Calculations with PET-OMat-S in UPET give the volume per atom, maximum zone-centre phonon frequency without LO shift and density of 16 crystals of space group Immm. The table collects the results.

| crystal | volume per atom (Å³) | max. phonon at Γ, no LO shift (cm⁻¹) | density (g/cm³) |
|---|---|---|---|
| NiRu3 | 13.26 | 303 | 11.33 |
| Fe3Co | 11.53 | 301 | 8.15 |
| Sr2PdO3 | 15.52 | 593 | 5.88 |
| CrB4 | 7.42 | 910 | 4.26 |
| Sc2Al2InN5 | 10.75 | 703 | 5.08 |
| Au3BrCl2 | 27.83 | 156 | 7.38 |
| Ga4Mo | 17.60 | 293 | 7.07 |
| Ba2Mn2BiSb3 | 31.39 | 197 | 6.34 |
| InCuAu2Sn2 | 20.96 | 143 | 10.69 |
| Ni4IrSi10 | 13.76 | 405 | 5.69 |
| MoB4 | 8.56 | 824 | 5.40 |
| Hf3VO8 | 12.13 | 782 | 8.15 |
| Zr2Ti3N5 | 10.69 | 562 | 6.15 |
| Ca2CoO3 | 12.53 | 708 | 4.13 |
| Y3Ga8 | 20.41 | 269 | 6.10 |
| AgAu2 | 17.88 | 129 | 15.53 |

The maximum zone-centre phonon frequency without LO shift spans a range from 129 cm⁻¹ for AgAu2 to 910 cm⁻¹ for CrB4. On the whole, the volume per atom is smaller where the maximum zone-centre phonon frequency without LO shift is higher. This is a tendency, not a law. Compare Sr2PdO3 and Fe3Co. The maximum zone-centre phonon frequency without LO shift of Sr2PdO3 is higher, at 593 cm⁻¹ against 301 cm⁻¹. Yet its volume per atom is larger: 15.52 Å³ against 11.53 Å³. Another exception appears when Ba2Mn2BiSb3 is compared with AgAu2. Ba2Mn2BiSb3 has a higher maximum zone-centre phonon frequency without LO shift (197 cm⁻¹ against 129 cm⁻¹). Its volume per atom is still larger (31.39 Å³ against 17.88 Å³). Consider the 3 crystals that contain gold. Their mean maximum zone-centre phonon frequency without LO shift is 143 cm⁻¹. The remaining crystals average 527 cm⁻¹.